Table of density of states near the Fermi level, density and lattice parameter a for crystals of space group P3m1 that contain carbon

For 8 crystals of space group P3m1 that contain carbon I computed the density of states near the Fermi level, density and lattice parameter a using rVV10 as implemented in the unnamed code. The values are collected below.

```
crystal	DOS within 0.2 eV of the Fermi level (states/eV per atom)	density (g/cm³)	a (Å)
TiSi2C3	0.39	3.55	2.88
TiC	0.51	4.34	2.92
HfSi2C3	0.30	6.38	2.94
ZrSi2C3	0.33	4.31	2.94
TaSi3Ge2C2	0.36	5.74	3.04
TaSi2SnC2	0.56	7.15	3.11
Nb2Si3Sn2C3	0.67	5.70	3.17
HfC	0.36	10.75	3.25
```

The density ranges from 3.55 g/cm³ for TiSi2C3 to 10.75 g/cm³ for HfC. I see the density and the lattice parameter a rising together in most cases: a crystal with a higher density usually has a larger lattice parameter a.

HfSi2C3 does not fit this: its density is higher than that of Nb2Si3Sn2C3 (6.38 g/cm³ against 5.70 g/cm³), yet its lattice parameter a is smaller (2.94 Å against 3.17 Å). I find the density increasing at every step of the series TiSi2C3 3.55 g/cm³, ZrSi2C3 4.31 g/cm³, HfSi2C3 6.38 g/cm³.